Using VASP with PBE+U, volume per atom, formation energy and maximum atomic spin moment were computed for 21 crystals that contain oxygen, and these values make up the table below. Mean atomic masses need no calculation of this kind, since they follow from the formula.

| crystal | structure | volume per atom (Å³) | formation energy (eV/atom) | max. spin moment of an atom (μB) | mean atomic mass (u) |
|---|---|---|---|---|---|
| La2YCr3O9 | P6_3cm | 13.88 | -2.98 | 2.94 | 44.45 |
| Ba3V2P4O18 | P-1 | 14.73 | -2.94 | 0.00 | 34.29 |
| Mg2Nb2Mn2O9 | P-3c1 | 11.68 | -2.83 | 4.59 | 32.55 |
| V3MnO6F2 | Amm2 | 10.89 | -2.55 | 4.08 | 28.48 |
| Ba2LuMn4O8 | Cmmm | 14.76 | -2.54 | 4.38 | 53.16 |
| SrCa3Mn4O12 | Pm | 11.06 | -2.49 | 3.19 | 30.98 |
| LaNiGe2O7 | Cmme | 12.58 | -2.27 | 1.83 | 41.35 |
| RbCrGeO4 | P6_3 | 18.19 | -2.05 | 2.85 | 39.16 |
| Na4Cr2O5 | Fddd | 12.67 | -1.93 | 2.88 | 25.09 |
| LiFeCO4 | Pnma | 9.89 | -1.92 | 4.29 | 19.83 |
| Mn2FeO4 | Imm2 | 11.60 | -1.92 | 4.59 | 32.82 |
| BaMn3Fe4O12 | C2/m | 10.97 | -1.91 | 4.23 | 35.88 |
| TiMn3Ag2O8 | Cmc2_1 | 12.17 | -1.83 | 3.94 | 39.74 |
| Cd3FeC4O12 | P-1 | 11.57 | -1.77 | 3.77 | 31.66 |
| Li4Co3BiO8 | C2/m | 10.01 | -1.68 | 2.73 | 33.85 |
| CrCo2SbO6 | Cmcm | 13.58 | -1.56 | 2.70 | 38.76 |
| CsFe2O3 | C2/m | 18.90 | -1.51 | 4.27 | 48.77 |
| Mn6Ag3O13 | C2/m | 11.52 | -1.45 | 3.83 | 39.15 |
| SrNi3Pb4O12 | R3 | 13.29 | -1.42 | 1.77 | 64.22 |
| Cd4Co2O7 | Cmce | 12.41 | -1.25 | 2.88 | 52.27 |
| FeAg2O2F | C2/m | 12.88 | -1.14 | 4.26 | 53.76 |

Comparing maximum atomic spin moment with volume per atom row by row, no consistent pattern appears.